I calculated the maximum atomic spin moments of 13 crystals of space group F-43m with PBE. The program used was Quantum ESPRESSO. The results are collected in the table. A relaxation with PBEsol was done first. The calculations here use the resulting structures. The mean atomic mass depends only on the chemical formula. It is therefore not a calculated property.

```json
[
  {"crystal": "Al4FeHgSe8", "mean atomic mass (u)": 71, "max. spin moment of an atom (μB)": 3.2},
  {"crystal": "ZnIn4NiO8", "mean atomic mass (u)": 51, "max. spin moment of an atom (μB)": 1.5},
  {"crystal": "CoNiCuRu", "mean atomic mass (u)": 71, "max. spin moment of an atom (μB)": 2.0},
  {"crystal": "MgTi4CdO8", "mean atomic mass (u)": 33, "max. spin moment of an atom (μB)": 0.5},
  {"crystal": "TiCo4W", "mean atomic mass (u)": 78, "max. spin moment of an atom (μB)": 0.3},
  {"crystal": "ZnNiAuRh", "mean atomic mass (u)": 106, "max. spin moment of an atom (μB)": 0.5},
  {"crystal": "CaRuPbBiO6", "mean atomic mass (u)": 65, "max. spin moment of an atom (μB)": 1.5},
  {"crystal": "Al4FeHgS8", "mean atomic mass (u)": 44, "max. spin moment of an atom (μB)": 3.2},
  {"crystal": "MnNiRuGe", "mean atomic mass (u)": 72, "max. spin moment of an atom (μB)": 3.3},
  {"crystal": "ZrAlFe4", "mean atomic mass (u)": 57, "max. spin moment of an atom (μB)": 1.7},
  {"crystal": "CaFePbBiO6", "mean atomic mass (u)": 61, "max. spin moment of an atom (μB)": 2.3},
  {"crystal": "TiNbCo4", "mean atomic mass (u)": 63, "max. spin moment of an atom (μB)": 0.0},
  {"crystal": "TiPt4Mo", "mean atomic mass (u)": 154, "max. spin moment of an atom (μB)": 0.8}
]
```

In this table, the maximum atomic spin moment and the mean atomic mass are not clearly related. The largest maximum atomic spin moment in the table belongs to MnNiRuGe (3.3 μB). The smallest maximum atomic spin moment belongs to TiNbCo4 (0.0 μB).